**Table of density of states near the Fermi level, formation energy and lattice parameter a for crystals of space group P4/m**

We calculated the density of states near the Fermi level, formation energy and lattice parameter a of 11 crystals of space group P4/m with PBE, using the unnamed plane-wave code, and list them in the following table.

| crystal | DOS within 0.2 eV of the Fermi level (states/eV per atom) | formation energy (eV/atom) | a (Å) |
|---|---|---|---|
| La4InSi4Sn | 0.5 | -0.694 | 7.574 |
| Ga3W2 | 0.5 | 0.265 | 6.539 |
| Ta2Ga3 | 0.5 | -0.136 | 6.389 |
| Al5CoNi4 | 0.5 | -0.637 | 6.467 |
| Zn4GaNi5 | 0.5 | -0.270 | 6.625 |
| La4InSnPb4 | 0.6 | -0.547 | 8.299 |
| Ti2Ga3 | 0.6 | -0.459 | 6.301 |
| GaCd4Ni5 | 0.6 | -0.055 | 7.103 |
| Mg4GaNi5 | 0.6 | -0.221 | 6.850 |
| GaNi5Hg4 | 0.6 | 0.080 | 7.107 |
| Ga3Mo2 | 0.6 | -0.005 | 6.516 |

Ti2Ga3 sits at the bottom of the lattice parameter a range with 6.301 Å, and La4InSnPb4 at the top with 8.299 Å. Knowing the density of states near the Fermi level of a crystal here says little about its lattice parameter a. The 8 crystals that contain gallium have a mean lattice parameter a of 6.679 Å, the others one of 7.447 Å.